Computed formation energy and band gap of crystals that contain sulfur

The table lists the formation energy and band gap of 11 crystals that contain sulfur, calculated at the PBE level with Quantum ESPRESSO 7.5.

| crystal | structure | formation energy (eV/atom) | band gap (eV) |
|---|---|---|---|
| CuAgS | Cmcm | −0.111 | 0.232 |
| Ni3GeS4O | P-6m2 | −0.229 | 0.000 |
| CdHg4Se4S | Imm2 | −0.273 | 0.000 |
| MgCu2SiS4 | P-3m1 | −0.367 | 0.000 |
| Pb4TeSeS2 | P2/m | −0.503 | 0.316 |
| CdZnS2 | R3m | −0.698 | 1.272 |
| AlGaS3 | R-3 | −0.772 | 1.373 |
| KHf2AlS5O | Amm2 | −1.509 | 1.076 |
| LiScS2 | R-3m | −1.794 | 1.504 |
| La4S3N2 | Pnnm | −1.940 | 1.176 |
| Ba3Se2S | P-6m2 | −2.030 | 2.131 |

The data indicate an inverse tendency: where the band gap is larger, the formation energy is mostly lower. This tendency is not without exceptions. Although CuAgS has the larger band gap (0.232 eV against 0.000 eV for CdHg4Se4S), its formation energy of −0.111 eV/atom is higher than that of CdHg4Se4S, −0.273 eV/atom.